Tabulated density, band gap and volume per atom of crystals that contain selenium

For 6 crystals that contain selenium, the density, band gap and volume per atom were calculated with PBE in Quantum ESPRESSO. The results are given in the following table.

```
crystal              density (g/cm³)  band gap (eV)  volume per atom (Å³)
La2ZnNiSe6 (R-3)                6.32            0.0                  23.0
LuTiSeO6 (P312)                 6.24            0.0                  11.8
Zr2TiSe6 (P-3m1)                5.99            0.0                  21.7
TaCu3Se2S2 (Cmm2)               5.53            1.7                  22.3
KNbCu2Se4 (Ama2)                4.45            1.4                  26.8
Cs2Cd3SeN2 (P6/mmm)             3.96            0.0                  37.2
```

In general, crystals with a higher density have a smaller volume per atom, although the relation is not strict. This does not hold for La2ZnNiSe6 and Zr2TiSe6. The density is 6.32 g/cm³ for La2ZnNiSe6 and 5.99 g/cm³ for Zr2TiSe6, whereas the volume per atom is 23.0 Å³ for La2ZnNiSe6 and 21.7 Å³ for Zr2TiSe6, so that the volume per atom of La2ZnNiSe6 is larger. Density is mean atomic mass over volume per atom, so La2ZnNiSe6 can be denser than Zr2TiSe6 while occupying more volume per atom. Its mean atomic mass of 87.6 u, against 78.2 u for Zr2TiSe6, explains the difference. The highest density in the table belongs to La2ZnNiSe6 (6.32 g/cm³). The lowest belongs to Cs2Cd3SeN2 (3.96 g/cm³). Despite closely similar values of density (6.32 g/cm³ for La2ZnNiSe6, 6.24 g/cm³ for LuTiSeO6), the volume per atom is 23.0 Å³ for La2ZnNiSe6 and 11.8 Å³ for LuTiSeO6.